We consider 7 crystals that contain tantalum. Their band gaps were calculated with VASP at the RS-DDH level and are listed below. Structural relaxation was carried out beforehand, with r2SCAN. Unlike the other columns, the mean atomic mass is not calculated but taken from the formula.

```
crystal     structure  band gap (eV)  mean atomic mass (u)
YTaO4          Cmc2_1            5.7                  55.6
TaIrGe   half-Heusler            1.3                 148.6
LaTaO4         Cmc2_1            5.4                  64.0
ScTaO4         Cmc2_1            5.8                  48.3
LuTaO4         Cmc2_1            5.7                  70.0
TaIrSi   half-Heusler            1.1                 133.8
TaIrSn   half-Heusler            1.3                 164.0
```

The band gap is largest for ScTaO4, at 5.8 eV, and smallest for TaIrSi, at 1.1 eV. In general, a higher mean atomic mass goes together with a smaller band gap. Compare TaIrSn with TaIrSi. The mean atomic mass is higher for TaIrSn (164.0 u, against 133.8 u), while the band gap of TaIrSn is larger (1.3 eV, against 1.1 eV). The band gap decreases at every step of the series ScTaO4 5.8 eV, YTaO4 5.7 eV, LaTaO4 5.4 eV, in which one element is replaced by the next one down its group.